Using SIESTA and vdW-DF, the mean nearest-neighbour distance and band gap were calculated for 13 crystals that contain aluminium, as listed in the table below.

```
crystal	mean nearest-neighbour distance (Å)	band gap (eV)
AlN (P-6m2)	1.8287	2.04
Al2O3 (R-3)	1.8714	5.65
Al2O3 (R-3c)	1.8843	5.88
ScAl3O6 (R3)	1.9124	5.03
NbAlO4 (P-4m2)	1.9244	2.04
ScAl2InO6 (Imm2)	1.9625	2.16
AlInO3 (Imma)	1.9801	1.54
AlGaIn2P4 (Fmm2)	2.4702	1.03
TaAl3Ni2 (P4/mmm)	2.5913	0.00
NbAl3Ni2 (P4/mmm)	2.5921	0.00
AlCu (R-3m)	2.6649	0.00
TaAl3 (I4/mmm)	2.7524	0.00
TaAl (P4/mmm)	2.8548	0.00
```

A larger band gap tends to come with a smaller mean nearest-neighbour distance in this table. ScAl3O6 does not fit this tendency. Its band gap is larger than that of AlN (5.03 eV against 2.04 eV), yet its mean nearest-neighbour distance is larger (1.9124 Å against 1.8287 Å). The 6 crystals that contain oxygen have a mean band gap of 3.72 eV, the others one of 0.44 eV.